### Table of volume per atom and density for crystals of two elements

Each row of the table is one of 8 crystals of two elements. The columns give volume per atom and density, calculated with LDA and the unnamed program.

| crystal | volume per atom (Å³) | density (g/cm³) |
|---|---|---|
| CaMg (P4/mmm) | 28.7 | 1.9 |
| BN (wurtzite) | 5.8 | 3.6 |
| ZrSi2 (Cmcm) | 16.0 | 5.1 |
| BAs (rock salt) | 11.7 | 6.1 |
| PbSe (Cmcm) | 26.7 | 8.9 |
| GdN (WC type) | 14.7 | 9.7 |
| NaPt2 (cubic Laves) | 17.0 | 13.5 |
| Ta8N9 (F-43m) | 10.3 | 14.9 |

Look at the column for the volume per atom. Its largest entry, 28.7 Å³, is that of CaMg. Its smallest entry, 5.8 Å³, is that of BN. We look for a trend between the volume per atom and the density. This table shows none. Density is the mean atomic mass divided by the volume per atom. With the mass in u and the volume in Å³, we multiply by 1.6605 to get g/cm³. We now average the volume per atom over two groups. For the 3 crystals that contain nitrogen, the mean is 10.3 Å³. For all others it is 20.0 Å³. Measured volumes are usually slightly larger than those from LDA. So the calculated densities are slightly too high.